**Minimum direct gap and effective electron mass of crystals that contain oxygen**

We begin with a table of 17 crystals that contain oxygen and their minimum direct gap and effective electron mass. The values come from calculations with rVV10, carried out in VASP 6.6.1. We should keep in mind that the mean atomic mass is taken from the formula. It is not a calculated result.

```
crystal     structure  minimum direct gap (eV)  electron mass (mₑ)  mean atomic mass (u)
PbO            P4/nmm                      2.0                0.25                111.60
PbZrO3           P4mm                      2.5                0.33                 69.28
HfPtPbO4         I4mm                      0.7                0.34                 92.11
LiAsO3            R3m                      0.8                0.37                 25.97
TiSnPb2O6        P4mm                      2.3                0.46                 67.70
Si2GeO6            C2                      4.4                0.51                 24.98
Si2CO6             C2                      6.1                0.51                 18.24
HfGe3Sn2O9       P4mm                      2.1                0.52                 51.85
ZnGeO2         P2_1/m                      1.6                0.58                 42.50
LiPO3             R3m                      3.1                0.65                 17.18
MgHfGe2O5        P3m1                      1.0                0.66                 47.56
H4CN2O           Pnma                      5.0                0.90                  7.51
H16C11O2          P-1                      2.7                1.04                  6.22
V2MoO8             Cm                      1.3                1.30                 29.62
H15C14SO          P-1                      0.7                1.85                  7.46
PdPtS4O10         P-1                      0.4                2.44                 36.86
FeC5O5           C2/c                      3.4                4.32                 17.81
```

Of all the crystals listed, FeC5O5 has the largest effective electron mass, at 4.32 mₑ. The smallest effective electron mass belongs to PbO, at 0.25 mₑ. The effective electron mass and the mean atomic mass tend to move in opposite directions: where the effective electron mass is larger, the mean atomic mass is mostly lower. The tendency is not without exceptions. Compare PdPtS4O10 with LiPO3: the effective electron mass of PdPtS4O10, 2.44 mₑ, is larger than the 0.65 mₑ of LiPO3, and yet the mean atomic mass of PdPtS4O10, 36.86 u, is higher than that of LiPO3, 17.18 u. MgHfGe2O5 and Si2GeO6 also go against the tendency. MgHfGe2O5 has the larger effective electron mass of the two, 0.66 mₑ compared with 0.51 mₑ, but its mean atomic mass of 47.56 u is higher than the 24.98 u of Si2GeO6. If we take the 5 crystals that contain carbon, their mean effective electron mass is 1.72 mₑ. For the remaining crystals it is 0.70 mₑ.